# Rhenium-doped crystals and their calculated maximum atomic spin moment and gap between filled and empty levels

For 8 rhenium-doped crystals, the following table gives the maximum atomic spin moment and gap between filled and empty levels as calculated with HSE06 in VASP. We use crystal structures that were relaxed beforehand with r2SCAN.

\begin{tabular}{lrrrr}
\hline
crystal & crystal structure & defect & max. spin moment of an atom (μB) & gap between filled and empty levels (eV) \\
\hline
Bi2SeO2 & I4/mmm & Re-doped, cell of 45 atoms & 1.7 & 0.5 \\
TaInO4 & P2/c & Re-doped, cell of 24 atoms & 1.7 & 1.9 \\
LiNbO3 & R3c & Re-doped, cell of 40 atoms & 1.6 & 1.2 \\
SnS2 & Fd-3m & Re-doped, cell of 24 atoms & 2.4 & 1.2 \\
Rb3Cr2Cl9 & P6\_3/mmc & Re-doped, cell of 28 atoms & 2.9 & 1.4 \\
ZnTe & zinc blende & Re-doped, cell of 32 atoms & 0.7 & 0.1 \\
Ta3N5 & Cmcm & Re-doped, cell of 48 atoms & 1.5 & 1.1 \\
ZnS & P6\_3mc & Re-doped, cell of 36 atoms & 0.6 & 0.0 \\
\hline
\end{tabular}

The maximum atomic spin moment is largest for Re-doped Rb3Cr2Cl9, at 2.9 μB, and smallest for Re-doped ZnS, at 0.6 μB. The gap between filled and empty levels and the maximum atomic spin moment largely go together: a larger gap between filled and empty levels usually comes with a larger maximum atomic spin moment. Compared with Re-doped SnS2, Re-doped TaInO4 has a larger gap between filled and empty levels, 1.9 eV against 1.2 eV, but a maximum atomic spin moment that is smaller, 1.7 μB against 2.4 μB.